**Crystals that contain platinum, computed density and density of states near the Fermi level**

The table lists the density and density of states near the Fermi level of 12 crystals that contain platinum, calculated with PBE in VASP.

```
crystal	structure	density (g/cm³)	DOS within 0.2 eV of the Fermi level (states/eV per atom)
Pt5SnPb	P4/mmm	16.579	0.283
CoPtSi2	P2_1/m	9.533	0.196
Cu4AgPt	Cm	11.300	0.321
PtIrSi4	P4/mmm	8.679	0.205
AlPt	CsCl type	12.506	0.340
NiPtGe	P3m1	12.328	0.469
Ti2Pt3Ir3B2	P4mm	14.444	0.494
LaPt2Si2	I4/mmm	10.491	0.601
Fe2Ni2PdPt	P2/m	11.274	0.865
Cu2Pt	P-3m1	13.268	0.371
CaPt5	P6/mmm	15.165	0.612
Pt6Si2Ge	P-62m	15.715	0.221
```

No trend links the density of states near the Fermi level to the density among the listed crystals. LaPt2Si2 and CaPt5 have nearly the same density of states near the Fermi level (0.601 states/eV per atom and 0.612 states/eV per atom) but clearly different density (10.491 g/cm³ and 15.165 g/cm³).

Calculated volumes at PBE are usually a little above measured ones, so densities come out a little low.